**Calculated elastic constant C11 and bulk modulus for crystals that contain nickel**

The table lists 18 crystals that contain nickel together with their elastic constant C11 and bulk modulus. All values were calculated with MACE-MPA-0 in MACE.

| crystal | C11 (GPa) | bulk modulus (GPa) |
|---|---|---|
| SrZrNi2Sb2 (R3m) | 135 | 59 |
| Mg2NiAu (P4/mmm) | 136 | 81 |
| GdNiBi (half-Heusler) | 177 | 93 |
| GdY3Ni4Sb4 (P-43m) | 184 | 97 |
| ScNiP (half-Heusler) | 215 | 139 |
| NiPd2MoGe2 (P-4m2) | 163 | 147 |
| NiPd (WC type) | 260 | 168 |
| Fe4Ni (R-3m) | 308 | 170 |
| Zr2Co3Ni (R-3m) | 260 | 174 |
| CdNiO2 (R-3m) | 277 | 176 |
| Co3Ni2Si10 (R-3m) | 288 | 184 |
| MnFe2Co2Ni7 (P-4m2) | 282 | 192 |
| Ni3PtRu3Ge4 (P3m1) | 285 | 195 |
| FeNiO2 (P4/mmm) | 291 | 197 |
| Co2Ni2SiGe (P-6m2) | 309 | 208 |
| Fe4Ni7Pt5 (P-4m2) | 297 | 214 |
| Co3Ni3WMo (P-6m2) | 398 | 244 |
| NiMo3 (Cu3Au type) | 302 | 254 |

NiMo3 has the highest bulk modulus in the table, 254 GPa. At the other end, SrZrNi2Sb2 has the lowest bulk modulus, 59 GPa. The elastic constant C11 and the bulk modulus tend to move together. A crystal with a higher elastic constant C11 usually has a higher bulk modulus as well. Not every pair fits. Compare Fe4Ni (elastic constant C11 308 GPa, bulk modulus 170 GPa) with Ni3PtRu3Ge4 (elastic constant C11 285 GPa, bulk modulus 195 GPa). The elastic constant C11 is higher for Fe4Ni, and yet the bulk modulus is lower. A useful pair is Fe4Ni and NiMo3. Their elastic constant C11 is almost equal (308 GPa and 302 GPa), but the bulk modulus is 170 GPa for Fe4Ni and 254 GPa for NiMo3.